For a first look at crystals of space group P6_3/mmc that contain gallium, the table shows the lattice parameter a and density of 7 of them, as calculated with PBE in SIESTA 5.4.2.

```
crystal,a (Å),density (g/cm³)
Ta2Ga,4.6484,13.9
CaGa2,4.5165,4.6
LuGaO3,3.4976,7.8
ScGaO3,3.3415,4.7
Ti2GaC,3.0833,5.3
GaAuO2,3.0587,9.8
GaCuO2,3.0196,6.0
```

The density does not follow the lattice parameter a in any clear way for these crystals. The largest lattice parameter a belongs to Ta2Ga (4.6484 Å), and the smallest to GaCuO2 (3.0196 Å). The 4 crystals that contain oxygen have a mean lattice parameter a of 3.2294 Å. For the others, the mean is 4.0827 Å. Ti2GaC and GaAuO2 are close in lattice parameter a, 3.0833 Å against 3.0587 Å, yet they differ clearly in density, 5.3 g/cm³ against 9.8 g/cm³.